The table below lists the substitution energy and density of states near the Fermi level of 7 point defects in crystals that contain titanium. I calculated all values with PBE in VASP 6.6.1.

```
crystal	crystal structure	defect	substitution energy (eV)	DOS within 0.4 eV of the Fermi level (states/eV per atom)
Ti2MnOs	Heusler	Zn-doped, cell of 32 atoms	0.2	0.68
TiCrAlC	P6_3mc	V-doped, cell of 32 atoms	0.4	0.59
MgTiSnTe4	–	Au-doped, sheet, cell of 28 atoms	0.6	0.55
TiTaWC3	I4mm	V-doped, cell of 30 atoms	0.4	0.35
TiTa3C4	Pmmm	Hf-doped, cell of 32 atoms	-0.7	0.30
TiTaSi4	F222	Zr-doped, cell of 36 atoms	0.1	0.28
Hf7TiC4N4	Pmm2	Mo-doped, cell of 32 atoms	3.1	0.26
```

In this table I find no clear relation between the density of states near the Fermi level and the substitution energy. Averaged over the 3 crystals that contain tantalum, the density of states near the Fermi level is 0.31 states/eV per atom. The remaining crystals average 0.52 states/eV per atom. Among these crystals, the density of states near the Fermi level of Zn-doped Ti2MnOs is highest, at 0.68 states/eV per atom, while that of Mo-doped Hf7TiC4N4 is lowest, at 0.26 states/eV per atom. The defect energies are for neutral defects, with atoms exchanged with the pure elements.